The table that follows gathers 11 films with (010) faces together with their surface energy, density of states near the Fermi level and work function. The values are not measured but calculated, with PBEsol as implemented in GPAW.

| crystal | crystal structure | film | surface energy (J/m²) | DOS within 0.2 eV of the Fermi level (states/eV per atom) | work function (eV) |
|---|---|---|---|---|---|
| NbMo(010) | Cmmm | 18.2 Å | 2.74 | 0.75 | 4.607 |
| ScVSiGe(010) | Pmc2_1 | 10.1 Å | 2.09 | 1.04 | 4.307 |
| TiTaAl6(010) | C2/m | 5.7 Å | 2.09 | 0.73 | 4.442 |
| CoNiSiGe(010) | P2_1/m | 8.1 Å | 2.09 | 0.57 | 4.659 |
| TiNbSi4(010) | P2_1/m | 3.6 Å | 1.87 | 0.63 | 4.427 |
| HfGe2(010) | Cmcm | 22.1 Å | 1.40 | 0.29 | 4.314 |
| V2SbTeS(010) | P2_1/m | 9.9 Å | 1.08 | 0.69 | 4.538 |
| TaNb3O8(010) | Cmmm | 7.0 Å | 1.06 | 0.67 | 3.973 |
| Ba3Al2Si2(010) | Immm | 7.5 Å | 0.81 | 0.76 | 3.151 |
| MgIn2(010) | C2/m | 6.5 Å | 0.66 | 0.57 | 4.048 |
| RhPbBi(010) | Ima2 | 13.4 Å | 0.56 | 0.57 | 3.964 |

Of the crystals in the table, CoNiSiGe(010) has the largest work function, 4.659 eV, and Ba3Al2Si2(010) the smallest, 3.151 eV. A larger work function goes, in most cases, with a higher surface energy. Consider V2SbTeS(010) and ScVSiGe(010). The work function is 4.538 eV for V2SbTeS(010) and 4.307 eV for ScVSiGe(010), so V2SbTeS(010) has the larger work function. Its surface energy, however, is lower: 1.08 J/m², as against 2.09 J/m².